# Table of calculated volume per atom and density for crystals of space group P3m1

The table lists the calculated volume per atom and density of 9 crystals of space group P3m1. All values were obtained with PET-MAD-S 1.6 in UPET.

| crystal | volume per atom (Å³) | density (g/cm³) |
|---|---|---|
| HgPb2Te2S | 39.362 | 6.344 |
| CdGeBiN | 23.292 | 7.272 |
| GaIn2As2N | 21.898 | 5.854 |
| SiSn2C | 21.257 | 5.420 |
| BaAlSiH | 21.151 | 3.796 |
| CsRbTiF6 | 17.214 | 4.075 |
| Si4SnPbC4 | 14.829 | 5.446 |
| Al3InAsN3 | 14.150 | 4.587 |
| AlGa4BN6 | 10.325 | 5.371 |

- The density is highest for CdGeBiN (7.272 g/cm³) and lowest for BaAlSiH (3.796 g/cm³).
- The densities and volumes per atom in the table are broadly correlated: crystals with a higher density mostly show a larger volume per atom.
- One deviation from the trend is found when AlGa4BN6 is compared with BaAlSiH: with a higher density (5.371 g/cm³ against 3.796 g/cm³), AlGa4BN6 nevertheless has a volume per atom that is smaller (10.325 Å³ against 21.151 Å³).
- The density in g/cm³ is calculated as 1.6605 times the ratio of the mean atomic mass, in u, to the volume per atom, in Å³.
- Among the crystals in the table, 3 contain aluminium. Their mean density is 4.585 g/cm³, while that of the others is 5.735 g/cm³.

No conclusion about the synthesis of all of these crystals can be drawn from calculations of this type, and some of them have been described only on paper.